This table covers 11 crystals of space group P4/mmm that contain nitrogen. Their degree of spin polarisation near the Fermi level, lattice parameter a and density of states near the Fermi level were obtained from calculations with PBE in the unnamed plane-wave code.

```
crystal,degree of spin polarisation (%),a (Å),DOS within 0.2 eV of the Fermi level (states/eV per atom)
VMoN2,15.97,3.0053,0.827
Cr2CN,36.02,2.8966,0.733
Mn6Zn2BN,29.67,3.9171,0.643
VWN2,17.53,3.0175,0.732
NbVN2,28.40,3.0490,0.719
Fe7CoN2,53.91,3.7753,1.032
Fe7NiN2,51.78,3.7746,0.921
MnFe7N2,42.67,3.8095,0.970
Zn2Co6BN,32.59,3.7569,0.916
VRuN2,46.91,2.9939,0.885
Zn2Fe6BN,46.07,3.7904,0.896
```

On the whole, the density of states near the Fermi level increases with the degree of spin polarisation near the Fermi level, though the trend admits exceptions. Take Mn6Zn2BN and VMoN2. The degree of spin polarisation near the Fermi level of Mn6Zn2BN is higher, 29.67 % against 15.97 %, but its density of states near the Fermi level, 0.643 states/eV per atom, is lower than that of VMoN2, 0.827 states/eV per atom. Another counterexample is VRuN2, whose degree of spin polarisation near the Fermi level is higher than that of MnFe7N2 (46.91 % against 42.67 %), while its density of states near the Fermi level, at 0.885 states/eV per atom, is lower than the 0.970 states/eV per atom of MnFe7N2.